**Table of ionisation energy, minimum direct gap and electron affinity for films with (110) faces**

This data set holds 17 films with (110) faces with their ionisation energy, minimum direct gap and electron affinity, all calculated with PBE0@PBE using GPAW. Relaxed structures were taken from prior r2SCAN calculations.

| crystal | crystal structure | film | ionisation energy (eV) | minimum direct gap (eV) | electron affinity (eV) |
|---|---|---|---|---|---|
| BN(110) | zinc blende | 6.4 Å | 7.88 | 4.792 | 3.4 |
| CaSe(110) | rock salt | 8.3 Å | 5.45 | 3.651 | 1.8 |
| Cs2PtF6(110) | Fm-3m | 6.3 Å | 8.46 | 5.711 | 2.7 |
| ZnO(110) | zinc blende | 9.7 Å | 7.82 | 3.521 | 4.3 |
| SiO2(110) | C222_1 | 4.3 Å | 10.13 | 8.263 | 1.9 |
| Li3ICl2(110) | I4/mmm | 11.0 Å | 7.44 | 6.602 | 1.0 |
| Cs3AlF6(110) | Fm-3m | 6.5 Å | 8.36 | 7.514 | 0.9 |
| SiC(110) | zinc blende | 4.6 Å, H-capped | 6.23 | 4.547 | 1.8 |
| Li2SiO3(110) | Cmc2_1 | 9.3 Å | 7.39 | 6.590 | 0.9 |
| LaSO(110) | Cmce | 8.1 Å | 4.75 | 3.875 | 1.0 |
| H4BrN(110) | P-43m | 5.6 Å | 6.95 | 5.710 | 1.2 |
| ZrSiO4(110) | I4_1/amd | 9.4 Å | 9.45 | 7.146 | 2.4 |
| Al3SbAs2(110) | – | 12 Å, Sb at the surface | 5.45 | 2.204 | 3.7 |
| Rb2Se(110) | antifluorite | 5.7 Å | 4.20 | 3.116 | 1.1 |
| MgTe(110) | rock salt | 8.4 Å | 5.69 | 2.270 | 3.4 |
| AgGaS2(110) | I-42d | 8.0 Å | 7.22 | 3.693 | 3.6 |
| HfSnO4(110) | I4_1md | 9.7 Å | 9.46 | 4.898 | 4.6 |

At the two ends of the range of minimum direct gap stood SiO2(110) with 8.263 eV and Al3SbAs2(110) with 2.204 eV. A larger minimum direct gap tended to go with a higher ionisation energy in this table. Li3ICl2(110) and HfSnO4(110) did not fit this. The minimum direct gap of Li3ICl2(110) was larger (6.602 eV against 4.898 eV), but its ionisation energy, 7.44 eV, was lower than the 9.46 eV of HfSnO4(110). The mean minimum direct gap was 6.636 eV for the 4 crystals that contain silicon and 4.427 eV for the rest.